I ran r2SCAN calculations in the unnamed plane-wave code for 10 crystals that contain molybdenum, and the table gives their elastic constant C13, basal-plane Drude plasma energy and c-axis phonon-limited resistivity at 300 K.

| crystal | structure | C13 (GPa) | basal-plane Drude plasma energy (eV) | c-axis phonon-limited resistivity at 300 K (μΩ cm) |
|---|---|---|---|---|
| TaMo2 | P-3m1 | 201.57 | 7.26 | 5 |
| WMoC | R3m | 225.99 | 6.68 | 18 |
| Mo2SbP | P-6m2 | 148.23 | 4.54 | 17 |
| NbMoN | P3m1 | 243.25 | 6.44 | 32 |
| TiMo2 | I4/mmm | 120.18 | 6.86 | 19 |
| NbMo3 | P4/mmm | 145.46 | 7.67 | 5 |
| NbMo2 | I4/mmm | 146.44 | 7.52 | 5 |
| TaW2Mo | P4/mmm | 175.82 | 6.76 | 4 |
| MoSi2 | I4/mmm | 92.94 | 2.13 | 12 |
| TiAlMo2 | P4/mmm | 96.13 | 3.21 | 9 |

The elastic constant C13 is highest for NbMoN (243.25 GPa) and lowest for MoSi2 (92.94 GPa). The elastic constant C13 does not follow the basal-plane Drude plasma energy in any clear way here.